**Computed longitudinal speed of sound, volume per atom and Poisson's ratio for crystals of space group I-4m2**

The table lists the longitudinal speed of sound, volume per atom and Poisson's ratio of 13 crystals of space group I-4m2, all calculated with PET-OMat-S in UPET 0.3.1.

| crystal | longitudinal speed of sound (km/s) | volume per atom (Å³) | Poisson's ratio |
|---|---|---|---|
| Li2FeCuO4 | 7.23 | 8.94 | 0.24 |
| AlGa2PN2 | 7.03 | 13.93 | 0.27 |
| YCoIrSi2 | 5.83 | 15.72 | 0.25 |
| PdPtGe | 4.12 | 17.00 | 0.38 |
| Al2Ga2InP5 | 6.15 | 21.90 | 0.26 |
| MgZn2SeS2 | 5.04 | 22.29 | 0.31 |
| BaFeAgAs2 | 3.32 | 23.27 | 0.30 |
| Al2InAsP2 | 5.78 | 23.45 | 0.27 |
| Mn3SeS2 | 4.60 | 23.67 | 0.34 |
| Zn2HgSe2S | 3.82 | 24.59 | 0.31 |
| Al5Sb3As2 | 4.97 | 27.43 | 0.26 |
| Sc2AgAsSe2 | 3.67 | 28.29 | 0.44 |
| Hg5Se3S2 | 2.92 | 29.26 | 0.34 |

The longitudinal speed of sound and the Poisson's ratio tend to move in opposite directions: crystals with a higher longitudinal speed of sound mostly show a lower Poisson's ratio. The tendency does not hold for Mn3SeS2 and BaFeAgAs2. Of the two, Mn3SeS2 has the higher longitudinal speed of sound (4.60 km/s against 3.32 km/s), while its Poisson's ratio is higher: 0.34 against 0.30. The Poisson's ratio ranges from 0.24 for Li2FeCuO4 to 0.44 for Sc2AgAsSe2. Averaged over the 5 crystals that contain selenium, the Poisson's ratio comes to 0.35. For the others the mean is 0.28. It remains open from calculations of this kind whether all these crystals can be made, since some exist only on paper.